C-axis product of resistivity and mean free path and c-axis Drude plasma energy for a set of crystals of two elements

Given below are c-axis product of resistivity and mean free path and c-axis Drude plasma energy of 20 crystals of two elements, as calculated with PBE using GPAW 26.7.0.

```json
[
  {"crystal": "VP2 (P6/mmm)", "c-axis product of resistivity and mean free path (×10⁻¹⁶ Ω m²)": 4.13, "c-axis Drude plasma energy (eV)": 9.5},
  {"crystal": "AlCu (P4/mmm)", "c-axis product of resistivity and mean free path (×10⁻¹⁶ Ω m²)": 6.42, "c-axis Drude plasma energy (eV)": 9.3},
  {"crystal": "TaB2 (P6/mmm)", "c-axis product of resistivity and mean free path (×10⁻¹⁶ Ω m²)": 5.66, "c-axis Drude plasma energy (eV)": 9.3},
  {"crystal": "NbB2 (P6/mmm)", "c-axis product of resistivity and mean free path (×10⁻¹⁶ Ω m²)": 5.87, "c-axis Drude plasma energy (eV)": 8.7},
  {"crystal": "CdAg (WC type)", "c-axis product of resistivity and mean free path (×10⁻¹⁶ Ω m²)": 9.73, "c-axis Drude plasma energy (eV)": 8.6},
  {"crystal": "TaC (rock salt)", "c-axis product of resistivity and mean free path (×10⁻¹⁶ Ω m²)": 7.09, "c-axis Drude plasma energy (eV)": 8.1},
  {"crystal": "IrMo (R-3m)", "c-axis product of resistivity and mean free path (×10⁻¹⁶ Ω m²)": 7.08, "c-axis Drude plasma energy (eV)": 7.3},
  {"crystal": "CoIr (R-3m)", "c-axis product of resistivity and mean free path (×10⁻¹⁶ Ω m²)": 4.53, "c-axis Drude plasma energy (eV)": 7.2},
  {"crystal": "TaMo (P4/nmm)", "c-axis product of resistivity and mean free path (×10⁻¹⁶ Ω m²)": 8.21, "c-axis Drude plasma energy (eV)": 6.9},
  {"crystal": "VB2 (P6/mmm)", "c-axis product of resistivity and mean free path (×10⁻¹⁶ Ω m²)": 6.30, "c-axis Drude plasma energy (eV)": 6.5},
  {"crystal": "LaC2 (I4/mmm)", "c-axis product of resistivity and mean free path (×10⁻¹⁶ Ω m²)": 9.78, "c-axis Drude plasma energy (eV)": 6.4},
  {"crystal": "CoAs (NiAs type)", "c-axis product of resistivity and mean free path (×10⁻¹⁶ Ω m²)": 9.77, "c-axis Drude plasma energy (eV)": 5.1},
  {"crystal": "YAu2 (I4/mmm)", "c-axis product of resistivity and mean free path (×10⁻¹⁶ Ω m²)": 13.79, "c-axis Drude plasma energy (eV)": 4.9},
  {"crystal": "AlRh (CsCl type)", "c-axis product of resistivity and mean free path (×10⁻¹⁶ Ω m²)": 17.07, "c-axis Drude plasma energy (eV)": 4.8},
  {"crystal": "YB2 (P6/mmm)", "c-axis product of resistivity and mean free path (×10⁻¹⁶ Ω m²)": 14.48, "c-axis Drude plasma energy (eV)": 4.8},
  {"crystal": "TiGa2 (P6/mmm)", "c-axis product of resistivity and mean free path (×10⁻¹⁶ Ω m²)": 9.53, "c-axis Drude plasma energy (eV)": 4.6},
  {"crystal": "AlIr (CsCl type)", "c-axis product of resistivity and mean free path (×10⁻¹⁶ Ω m²)": 23.08, "c-axis Drude plasma energy (eV)": 4.3},
  {"crystal": "TaGa3 (I4/mmm)", "c-axis product of resistivity and mean free path (×10⁻¹⁶ Ω m²)": 31.17, "c-axis Drude plasma energy (eV)": 2.7},
  {"crystal": "NbGa3 (I4/mmm)", "c-axis product of resistivity and mean free path (×10⁻¹⁶ Ω m²)": 37.11, "c-axis Drude plasma energy (eV)": 2.3},
  {"crystal": "NbAl3 (I4/mmm)", "c-axis product of resistivity and mean free path (×10⁻¹⁶ Ω m²)": 59.30, "c-axis Drude plasma energy (eV)": 1.7}
]
```

A larger c-axis product of resistivity and mean free path mostly goes with a lower c-axis Drude plasma energy here. The trend is not followed by CdAg and VB2. The c-axis product of resistivity and mean free path of CdAg is larger (9.73 ×10⁻¹⁶ Ω m², against 6.30 ×10⁻¹⁶ Ω m² for VB2), while the c-axis Drude plasma energy of CdAg, at 8.6 eV, is higher than the 6.5 eV of VB2.

With almost equal c-axis product of resistivity and mean free path, 9.73 ×10⁻¹⁶ Ω m² for CdAg and 9.77 ×10⁻¹⁶ Ω m² for CoAs, the two still differ clearly in c-axis Drude plasma energy (8.6 eV and 5.1 eV). The 3 crystals that contain gallium have a mean c-axis Drude plasma energy of 3.2 eV, the others a mean of 6.7 eV.